The following table gives calculated values for the longitudinal speed of sound, maximum zone-centre phonon frequency without LO shift and Debye temperature of 16 crystals of space group P2_1/c. All values come from SevenNet-l3i5 calculations performed in SevenNet 0.13.0.

```
crystal	longitudinal speed of sound (km/s)	max. phonon at Γ, no LO shift (cm⁻¹)	elastic Debye temperature (K)
CoAgP4	5.731	481	327.74
LuScAl2O6	6.541	799	516.49
ZnP4	5.221	413	318.97
TaNbO4	6.528	644	447.73
LuYAl2O6	6.185	819	477.89
ScTaO4	6.954	822	540.78
Na2ZnTe2	2.728	182	146.11
ZnSnN2	5.560	628	386.89
PdPtTe4	3.344	156	146.14
NbGaO4	7.433	711	570.03
Ba2Sb2O5	3.225	655	238.54
HfSe2O6	3.415	901	249.16
NbAlO4	8.779	767	732.29
NaBO2	5.551	1408	418.56
Ca2TaBiO6	5.178	746	389.61
HfNbO4	6.520	679	452.93
```

As a rule, those crystals whose Debye temperature is higher also have a longitudinal speed of sound that is higher. Not every crystal fits. LuYAl2O6 has a higher Debye temperature than TaNbO4 (477.89 K against 447.73 K), but a lower longitudinal speed of sound (6.185 km/s against 6.528 km/s). For the 4 crystals that contain niobium, the longitudinal speed of sound averages 7.315 km/s. The other crystals have a mean value of 4.969 km/s.

The calculations say nothing about whether all of these crystals can be prepared, and some of them have so far existed only on paper.